Computed change in volume per atom and distance to the site's neighbours for a set of point defects in crystals that contain arsenic

For 21 point defects in crystals that contain arsenic, the change in volume per atom and distance to the site's neighbours were calculated with PBE using VASP, and the results are collected in the following table.

| crystal | crystal structure | defect | change in volume (%) | mean distance to neighbours (Å) |
|---|---|---|---|---|
| AlInBiAs | P3m1 | Ga-doped, cell of 36 atoms | 0.045 | 2.6939 |
| Al2GaAs3 | I-4m2 | 6.67% S | 0.017 | 2.4965 |
| GaIn2As3 | P3m1 | 5.56% Te | 2.211 | 2.9136 |
| AlIn3As2P2 | R3m | 12.5% Ge | 0.178 | 2.5446 |
| Ga3In3SbAs5 | Pm | Mg-doped, cell of 24 atoms | 0.921 | 2.6130 |
| V6SiAs | Pm-3 | Ge-doped, cell of 32 atoms | 0.210 | 2.6582 |
| SrNi2As2 | I4/mmm | 10% P, +3% biaxial strain in the (001) plane | -1.007 | 2.2395 |
| Ga3AlAs4 | Amm2 | P-doped, cell of 32 atoms | -0.773 | 2.4144 |
| Na2LiGaAs2 | Cmce | Sn-doped, cell of 24 atoms | 2.923 | 2.8062 |
| AlInAs2 | P-4m2 | 25% Si | -0.455 | 2.5590 |
| LiZnFe2As2 | P4mm | In-doped, cell of 24 atoms | 2.709 | 2.7721 |
| AlAs | zinc blende | Mg-doped, cell of 32 atoms | 0.955 | 2.5869 |
| TaSiAs | P4/nmm | 25% Zr | 2.553 | 2.7503 |
| Al5AsP4 | I-4 | Te-doped, cell of 40 atoms | 0.816 | 2.6965 |
| B2SbAs | P-4m2 | Se-doped, cell of 32 atoms | 0.429 | 2.1983 |
| Ta2AsP | Imm2 | 20% Se | 1.071 | 2.6196 |
| SrCo2As2 | I4/mmm | 10% Si | -0.918 | 2.2540 |
| In4SbAs3 | P-43m | Te-doped, cell of 32 atoms | 0.815 | 2.9271 |
| CaMgAsBr | Pmm2 | P-doped, cell of 32 atoms | -0.579 | 2.5999 |
| AlGaInAs3 | Cm | Hg-doped, cell of 24 atoms | 1.711 | 2.6452 |
| TaNbAsP | Pc | 12.5% Se | 0.657 | 2.6428 |

Among all entries, the largest change in volume per atom is found for Sn-doped Na2LiGaAs2 and the smallest change in volume per atom for SrNi2As2 with 10% P, with values of 2.923 % and -1.007 % respectively. The distance to the site's neighbours and the change in volume per atom broadly rise together. Where the distance to the site's neighbours is larger, the change in volume per atom is usually larger too. A counterexample is provided by Ga-doped AlInBiAs, whose distance to the site's neighbours of 2.6939 Å is larger than the 2.5869 Å of Mg-doped AlAs, while its change in volume per atom of 0.045 % is smaller than that of Mg-doped AlAs, which is 0.955 %. The distance to the site's neighbours is nearly identical for Ta2AsP with 20% Se and P-doped CaMgAsBr, at 2.6196 Å and 2.5999 Å, but their change in volume per atom differs markedly, being 1.071 % and -0.579 % respectively.